Results for indium-doped crystals: distance to the site's neighbours, substitution energy and change in volume per atom

Listed below are 12 indium-doped crystals with their distance to the site's neighbours, substitution energy and change in volume per atom. All values were calculated with PET-OMat-S+D3(BJ) in UPET 0.3.1.

```
crystal     crystal structure                      defect  mean distance to neighbours (Å)  substitution energy (eV)  change in volume (%)
Cd2SeS                   P3m1  In-doped, cell of 36 atoms                           2.5526                       0.4                 0.332
ZrTiSn2O6                 R3m  In-doped, cell of 40 atoms                           2.0863                       5.9                 0.689
Mg5Zn2O7                 C2/m  In-doped, cell of 42 atoms                           2.2108                       2.0                 2.724
MgCd2S3                P6_3mc  In-doped, cell of 36 atoms                           2.5110                       0.7                 0.371
Hg3TeS2                  P3m1  In-doped, cell of 24 atoms                           2.6138                      -0.7                 0.529
Ga6As5P                  P3m1  In-doped, cell of 36 atoms                           2.5729                       0.3                 1.231
Si4SnC5                   R3m  In-doped, cell of 40 atoms                           2.1295                       0.9                -0.047
SnSiO4                   Cmmm  In-doped, cell of 24 atoms                           2.1122                       2.1                 1.558
Mg2Ge            antifluorite  In-doped, cell of 24 atoms                           2.7982                       0.9                 1.615
MgZnGeSnO6                 R3  In-doped, cell of 40 atoms                           2.1826                       3.4                 1.786
Si3GeC4                 P-43m  In-doped, cell of 32 atoms                           2.1378                       2.7                 2.315
ZnSnP2                  I-42d  In-doped, cell of 32 atoms                           2.5250                       0.3                 0.038
```

Of all crystals listed, In-doped ZrTiSn2O6 has the highest substitution energy, at 5.9 eV, and In-doped Hg3TeS2 the lowest, at -0.7 eV. Where the distance to the site's neighbours is larger, the substitution energy is mostly lower. This does not hold for In-doped Mg2Ge and In-doped ZnSnP2. The distance to the site's neighbours of In-doped Mg2Ge is larger (2.7982 Å against 2.5250 Å), but its substitution energy is higher, at 0.9 eV against 0.3 eV. In-doped MgZnGeSnO6 and In-doped Si4SnC5 also depart from the tendency. Of the two, the larger distance to the site's neighbours belongs to In-doped MgZnGeSnO6 (2.1826 Å versus 2.1295 Å), whereas the substitution energy of In-doped MgZnGeSnO6, 3.4 eV, is higher than the 0.9 eV of In-doped Si4SnC5. The distance to the site's neighbours is almost equal for In-doped ZrTiSn2O6 (2.0863 Å) and In-doped SnSiO4 (2.1122 Å), whereas the substitution energy differs clearly, at 5.9 eV against 2.1 eV.